### Computed maximum zone-centre phonon frequency without LO shift and band gap for crystals of space group I4_1/amd that contain silicon

Here we look at 6 crystals of space group I4_1/amd that contain silicon. For each one, the maximum zone-centre phonon frequency without LO shift and band gap were computed with PBEsol, using Quantum ESPRESSO, and the results are collected in the table.

| crystal | max. phonon at Γ, no LO shift (cm⁻¹) | band gap (eV) |
|---|---|---|
| HfSiO4 | 1012 | 5.51 |
| ZrSiO4 | 998 | 4.70 |
| SnSiO4 | 982 | 2.26 |
| CaSi2 | 472 | 0.00 |
| SrSi2 | 436 | 0.00 |
| Si | 342 | 0.00 |

A crystal with a larger band gap will, more often than not, also have a higher maximum zone-centre phonon frequency without LO shift. A mean maximum zone-centre phonon frequency without LO shift of 997 cm⁻¹ for the 3 crystals that contain oxygen stands against 417 cm⁻¹ for all the others.